How crystals that contain barium differ in band gap, formation energy, density and mean nearest-neighbour distance

Calculations with LDA in VASP 6.6.1 give the band gap, formation energy, density and mean nearest-neighbour distance of 18 crystals that contain barium, collected in the table below.

```
crystal        structure  band gap (eV)  formation energy (eV/atom)  density (g/cm³)  mean nearest-neighbour distance (Å)
Ba2Si2SnO8          P4bm           2.97                     -2.9765              5.1                                1.821
BaEuTi2O6          I-42m           0.00                     -3.5884              6.8                                2.085
Ba4Sc2TaNbO12     I4/mmm           0.66                     -3.5143              6.8                                2.152
BaNaNb2O6         P4/mmm           0.00                     -3.0040              5.7                                2.173
BaSrZr2O6           Imm2           3.52                     -3.7139              6.0                                2.173
Ba4Zr3TaO12        Im-3m           0.00                     -3.5966              7.0                                2.218
Ba2LaNbO6          Fm-3m           3.06                     -3.3744              6.3                                2.222
Ba4ZrHf3O12        Im-3m           3.37                     -3.7704              8.0                                2.233
BaLaAuSi3           Amm2           0.00                     -0.6643              6.7                                2.671
BaSrPt2As2         P-6m2           0.00                     -1.0052              8.9                                2.743
BaSrPt2As2         P-3m1           0.00                     -1.0043              8.9                                2.745
BaPtAs          P6_3/mmc           0.00                     -0.9771              9.0                                2.785
Ba2Sn2Te3Se3          Cm           0.00                     -0.7986              5.7                                2.865
Ba6ZrSnO2         P4/mmm           0.00                     -1.0937              5.7                                2.891
Ba2SbPTe6          Fm-3m           0.00                     -0.5277              6.0                                2.905
Ba6SnPbO2         P4/mmm           0.00                     -1.5658              6.3                                2.911
BaPb2Bi2           P-3m1           0.00                     -0.3395              8.8                                3.219
CsBa2           P6_3/mmc           0.00                      0.1742              3.3                                4.379
```

- Looking at density alone, BaPtAs leads with 9.0 g/cm³, and CsBa2 trails with 3.3 g/cm³.
- As for band gap and density, the table gives no sign that one tracks the other.
- Among the 3 crystals that contain arsenic, the mean density is 8.9 g/cm³. For all the others it is 6.3 g/cm³.

With LDA, calculated band gaps tend to fall below the measured values. As a rule, LDA gives volumes a little smaller than measured, and densities correspondingly a little too high.